**Crystals that contain carbon with their calculated mean nearest-neighbour distance and density of states near the Fermi level**

For each of 12 crystals that contain carbon, the table shows the mean nearest-neighbour distance and density of states near the Fermi level. These figures were computed with vdW-DF-C09, using SIESTA 5.4.2.

| crystal | mean nearest-neighbour distance (Å) | DOS within 0.2 eV of the Fermi level (states/eV per atom) |
|---|---|---|
| Hf5C2N3 (R-3m) | 2.26 | 0.22 |
| Zr4WC5 (R-3m) | 2.29 | 0.24 |
| Hf5AlSiC3 (R3m) | 2.38 | 0.31 |
| GeSn3C2 (Imm2) | 2.29 | 0.08 |
| NbWC (P3m1) | 2.14 | 0.36 |
| Ti5AlSiC3 (R3m) | 2.23 | 0.33 |
| Sc2BC2 (I4/mmm) | 1.79 | 0.36 |
| SiC (R-3m) | 1.83 | 0.31 |
| CaFeCO2 (P4/mmm) | 2.02 | 0.38 |
| Ag2BC2 (I4/mmm) | 1.79 | 0.36 |
| Sn5C3 (P-43m) | 2.35 | 0.24 |
| FePbCO2 (P4/mmm) | 2.08 | 0.41 |

- There is a broad trend in the table. A larger mean nearest-neighbour distance tends to go with a lower density of states near the Fermi level, though not in every case.
- Hf5AlSiC3 and Hf5C2N3 go against this. Although Hf5AlSiC3 has the larger mean nearest-neighbour distance of the two (2.38 Å and 2.26 Å), its density of states near the Fermi level of 0.31 states/eV per atom is higher than the 0.22 states/eV per atom of Hf5C2N3.
- Likewise, NbWC has a larger mean nearest-neighbour distance than SiC (2.14 Å against 1.83 Å), while its density of states near the Fermi level is higher (0.36 states/eV per atom against 0.31 states/eV per atom).

These results say nothing about whether each crystal can actually be made. Some are known only from calculations.